Calculated distance to the site's neighbours and change in volume per atom across point defects in crystals that contain bismuth

The table below lists the distance to the site's neighbours and change in volume per atom of 11 point defects in crystals that contain bismuth, all calculated with PBEsol in GPAW 26.7.0.

```
crystal	crystal structure	defect	mean distance to neighbours (Å)	change in volume (%)
AlInBiAs	R3m	14.3% Se	2.6500	-1.100
In5BiSb4	Imm2	25% Se	2.7527	-0.639
LuPtBi	half-Heusler	12.5% Ni	2.7829	-1.361
Rh3Bi2S2	C2/m	25% Sn	2.8104	-1.402
Bi3SbTe4Se2	Cm	25% As	2.8337	-5.099
InBi	zinc blende	Cd-doped, cell of 32 atoms	2.8482	-0.595
LuNiBi	half-Heusler	25% Au	2.8603	5.759
GaBi	zinc blende	In-doped, cell of 32 atoms	2.8736	1.095
Y2NiPdBi2	R3m	Au-doped, cell of 24 atoms	2.9119	2.434
LiBi	P4/mmm	6.25% Zn	3.1948	0.005
Ba3BiN	P6_3/mmc	16.7% Al	3.9326	0.239
```

The table spans change in volume per atom values from −5.099 % for Bi3SbTe4Se2 with 25% As up to 5.759 % for LuNiBi with 25% Au. Crystals with a larger change in volume per atom tend to have a larger distance to the site's neighbours as well, though there are exceptions. Exceptions exist. For AlInBiAs with 14.3% Se, the change in volume per atom is −1.100 % and the distance to the site's neighbours 2.6500 Å, for Bi3SbTe4Se2 with 25% As they are −5.099 % and 2.8337 Å, so the change in volume per atom of AlInBiAs with 14.3% Se is larger while its distance to the site's neighbours is smaller.